Here are the Poisson's ratio, Young's modulus and minimum optical phonon frequency for 14 crystals of space group C222. All values were calculated with SevenNet-l3i5, using SevenNet.

```json
[
  {"crystal": "GaInSb2", "Poisson's ratio": 0.346, "Young's modulus (GPa)": 44, "min. optical phonon at Γ (cm⁻¹)": 30.0},
  {"crystal": "Hf3NbO8", "Poisson's ratio": 0.413, "Young's modulus (GPa)": 94, "min. optical phonon at Γ (cm⁻¹)": 85.2},
  {"crystal": "Ti3NbO8", "Poisson's ratio": 0.394, "Young's modulus (GPa)": 98, "min. optical phonon at Γ (cm⁻¹)": 88.6},
  {"crystal": "ZrHfGe2O8", "Poisson's ratio": 0.355, "Young's modulus (GPa)": 143, "min. optical phonon at Γ (cm⁻¹)": 75.5},
  {"crystal": "TiCr2Ge6", "Poisson's ratio": 0.310, "Young's modulus (GPa)": 136, "min. optical phonon at Γ (cm⁻¹)": 88.5},
  {"crystal": "NiPdSn8", "Poisson's ratio": 0.417, "Young's modulus (GPa)": 26, "min. optical phonon at Γ (cm⁻¹)": 35.0},
  {"crystal": "Zr3HfO8", "Poisson's ratio": 0.397, "Young's modulus (GPa)": 109, "min. optical phonon at Γ (cm⁻¹)": 106.2},
  {"crystal": "NiCuSn8", "Poisson's ratio": 0.422, "Young's modulus (GPa)": 23, "min. optical phonon at Γ (cm⁻¹)": 31.4},
  {"crystal": "Ti3WO8", "Poisson's ratio": 0.402, "Young's modulus (GPa)": 95, "min. optical phonon at Γ (cm⁻¹)": 73.0},
  {"crystal": "HfTi3Si8", "Poisson's ratio": 0.316, "Young's modulus (GPa)": 168, "min. optical phonon at Γ (cm⁻¹)": 121.9},
  {"crystal": "Hf2TiO6", "Poisson's ratio": 0.399, "Young's modulus (GPa)": 42, "min. optical phonon at Γ (cm⁻¹)": 48.2},
  {"crystal": "CoNiSn8", "Poisson's ratio": 0.401, "Young's modulus (GPa)": 35, "min. optical phonon at Γ (cm⁻¹)": 39.5},
  {"crystal": "HfTa2Ge6", "Poisson's ratio": 0.267, "Young's modulus (GPa)": 183, "min. optical phonon at Γ (cm⁻¹)": 96.2},
  {"crystal": "Ta2NbSi6", "Poisson's ratio": 0.302, "Young's modulus (GPa)": 215, "min. optical phonon at Γ (cm⁻¹)": 107.8}
]
```

The minimum optical phonon frequency ranges from 30.0 cm⁻¹ for GaInSb2 to 121.9 cm⁻¹ for HfTi3Si8. Looking down the columns, the crystals with the higher Young's modulus usually also have the higher minimum optical phonon frequency. Compare ZrHfGe2O8 and Ti3NbO8: the Young's modulus is higher for ZrHfGe2O8 (143 GPa, against 98 GPa), but the minimum optical phonon frequency is lower (75.5 cm⁻¹, against 88.6 cm⁻¹). For the 3 crystals that contain tin, the average minimum optical phonon frequency is 35.3 cm⁻¹. For all the others it is 83.7 cm⁻¹.